**Calculated elastic constant C13 and density for crystals of space group P-6m2**

For 7 crystals of space group P-6m2 we calculated the elastic constant C13 and density with PET-MAD-S 1.6 in UPET, and the results are gathered in the table below.

```json
[
  {"crystal": "TiNbSi2", "C13 (GPa)": 132.2, "density (g/cm³)": 5.284},
  {"crystal": "Rh9Mo", "C13 (GPa)": 161.6, "density (g/cm³)": 12.147},
  {"crystal": "Rb3BrCl2", "C13 (GPa)": 10.7, "density (g/cm³)": 2.993},
  {"crystal": "Na6SeC", "C13 (GPa)": 8.4, "density (g/cm³)": 2.134},
  {"crystal": "Nb3VC2N2", "C13 (GPa)": 81.6, "density (g/cm³)": 6.448},
  {"crystal": "BaPtPb", "C13 (GPa)": 32.3, "density (g/cm³)": 9.628},
  {"crystal": "Tl3Br2Cl", "C13 (GPa)": 15.7, "density (g/cm³)": 6.234}
]
```

Looking at the elastic constant C13, the values span from 8.4 GPa for Na6SeC to 161.6 GPa for Rh9Mo. Sorting the table by elastic constant C13 shows the density mostly rising with it, so crystals with a higher elastic constant C13 usually have a higher density. TiNbSi2 and BaPtPb break the pattern: TiNbSi2 has the higher elastic constant C13 of the two (132.2 GPa versus 32.3 GPa), and still its density (5.284 g/cm³) is lower than that of BaPtPb (9.628 g/cm³).